## Crystals of space group P3m1: density and volume per atom

The table lists the density and volume per atom of 9 crystals of space group P3m1, calculated with CHGNet 0.3.0 in the chgnet package. The mean atomic mass is taken from the formula rather than from the calculations.

| crystal | mean atomic mass (u) | density (g/cm³) | volume per atom (Å³) |
|---|---|---|---|
| Al2Ga4P3N3 | 38.98 | 4.2 | 15.6 |
| Ga3Sb2As | 87.94 | 5.3 | 27.7 |
| Ce2YScO6 | 51.01 | 6.0 | 14.0 |
| ZnSiN2 | 30.37 | 4.7 | 10.8 |
| LaLuO3 | 72.38 | 8.2 | 14.7 |
| AlGa2As3 | 65.20 | 4.6 | 23.7 |
| MgZn4CuO6 | 37.11 | 5.0 | 12.3 |
| ZrVCN | 42.05 | 6.4 | 10.9 |
| MgZn2CdS4 | 49.46 | 3.7 | 22.4 |

Ga3Sb2As has the largest volume per atom, 27.7 Å³, while ZnSiN2 has the smallest, 10.8 Å³. The volume per atom and the mean atomic mass tend to rise together: a larger volume per atom usually goes with a higher mean atomic mass. Compare Al2Ga4P3N3 and Ce2YScO6: the volume per atom is 15.6 Å³ for Al2Ga4P3N3 and 14.0 Å³ for Ce2YScO6, while the mean atomic mass is 38.98 u and 51.01 u. So the crystal with the larger volume per atom here has the lower mean atomic mass. Of the crystals, 3 contain gallium. Their mean volume per atom is 22.3 Å³, compared with 14.2 Å³ for the remainder.